### Crystals that contain copper, calculated shear modulus, Poisson's ratio, elastic constant C12 and elastic constant C13

This table holds calculated shear modulus, Poisson's ratio, elastic constant C12 and elastic constant C13 for 9 crystals that contain copper. The method was SevenNet-0, and the program was SevenNet 0.13.0.

| crystal | structure | shear modulus (GPa) | Poisson's ratio | C12 (GPa) | C13 (GPa) |
|---|---|---|---|---|---|
| Al2CuIr | P4/mmm | 20.6 | 0.446 | 147.2 | 169 |
| Zn4CuO5 | I-4m2 | 29.8 | 0.394 | 84.1 | 122 |
| CuO | wurtzite | 16.6 | 0.436 | 113.1 | 111 |
| Cu5HgSbO6 | P-31c | 20.2 | 0.424 | 116.5 | 105 |
| Cu3AgPt | R3m | 39.2 | 0.374 | 135.0 | 91 |
| Nb2Cu3Ag | P3m1 | 15.1 | 0.436 | 119.3 | 83 |
| MnAlInCu | P4mm | 17.8 | 0.405 | 72.5 | 77 |
| ScCuS2 | R-3m | 13.6 | 0.398 | 29.2 | 51 |
| CuSbSO | R3m | 8.3 | 0.421 | 123.2 | 8 |

- A higher elastic constant C13 usually goes with a higher shear modulus in this table.
- Al2CuIr goes against this. Its elastic constant C13 is higher than that of Cu3AgPt (169 GPa against 91 GPa). Yet its shear modulus is lower (20.6 GPa against 39.2 GPa).
- Top of the range in elastic constant C13: Al2CuIr, 169 GPa. Bottom: CuSbSO, 8 GPa.